Using PET-OMAD-S in UPET 0.3.1, we calculated the mean nearest-neighbour distance and formation energy of 18 crystals that contain germanium, and the results are listed below. For mean atomic mass, the formula is all that is needed, so this column is not a calculated property.

| crystal | mean atomic mass (u) | mean nearest-neighbour distance (Å) | formation energy (eV/atom) |
|---|---|---|---|
| Zn4Si3GeN8 (P-4) | 33.15 | 1.830 | -0.7770 |
| SrGe2 (CdI2 type) | 77.63 | 2.753 | -0.5417 |
| Si4GeSn2C (Cm) | 54.30 | 2.202 | 0.2547 |
| Mg3ZnGe4Te12 (Pm) | 98.00 | 2.778 | -0.2200 |
| SiGe2Pb (Pmm2) | 95.14 | 2.514 | 0.2348 |
| Si4GeC3 (P-4m2) | 27.63 | 1.959 | 0.0276 |
| Si2GeSnC2 (I-4m2) | 45.26 | 2.064 | 0.4005 |
| Cu6GeSn (Pmm2) | 71.58 | 2.576 | -0.0173 |
| Ti3GeC2 (P6_3/mmc) | 40.04 | 2.199 | -0.9478 |
| YNbBe2SiGe (P-3m1) | 50.09 | 2.378 | -0.5747 |
| Ti3NbSi2Ge2 (Pmmm) | 54.74 | 2.598 | -0.5113 |
| SiGe2Sn3 (Imm2) | 88.25 | 2.580 | 0.0877 |
| TaGe2 (Fddd) | 108.74 | 2.628 | -0.3106 |
| TaSi3Ge2C2 (Cm) | 54.31 | 2.035 | 0.0693 |
| SiGeSn2 (Pm) | 84.53 | 2.531 | 0.0942 |
| BeGeP2 (P3m1) | 35.90 | 2.200 | -0.2049 |
| SrGeTeS6 (P-31m) | 53.36 | 2.510 | -0.3381 |
| BaPtGe (P2_13) | 135.01 | 2.680 | -0.8847 |

Crystals with a larger mean nearest-neighbour distance tend to have a higher mean atomic mass as well, though there are exceptions. Exceptions exist. Take Ti3NbSi2Ge2: its mean nearest-neighbour distance, 2.598 Å, is larger than that of SiGe2Pb, 2.514 Å. Yet its mean atomic mass, 54.74 u, is lower than that of SiGe2Pb, 95.14 u. The mean nearest-neighbour distance of Ti3NbSi2Ge2 is 2.598 Å, almost the same as the 2.628 Å of TaGe2. Their mean atomic mass values are clearly apart, though, at 54.74 u and 108.74 u.